Record of volume per atom and maximum atomic spin moment for crystals of space group Cmmm

This entry records the volume per atom and maximum atomic spin moment of 7 crystals of space group Cmmm. The values came from LDA calculations run in SIESTA 5.4.2.

```
crystal  volume per atom (Å³)  max. spin moment of an atom (μB)
NbCrSe4                 21.31                             2.348
NbCrS4                  17.79                             1.761
MnW                     13.12                             1.284
CoNiPt2                 12.49                             1.639
TiTaO4                  10.77                             0.000
NbVO4                   10.52                             1.334
VPO4                     8.43                             1.119
```

The table showed a tendency for the maximum atomic spin moment to be larger in crystals whose volume per atom was larger. Against this tendency, the maximum atomic spin moment of MnW (1.284 μB) was smaller than that of CoNiPt2 (1.639 μB), even though MnW had the larger volume per atom (13.12 Å³ against 12.49 Å³). The volume per atom ranged from 8.43 Å³ for VPO4 up to 21.31 Å³ for NbCrSe4.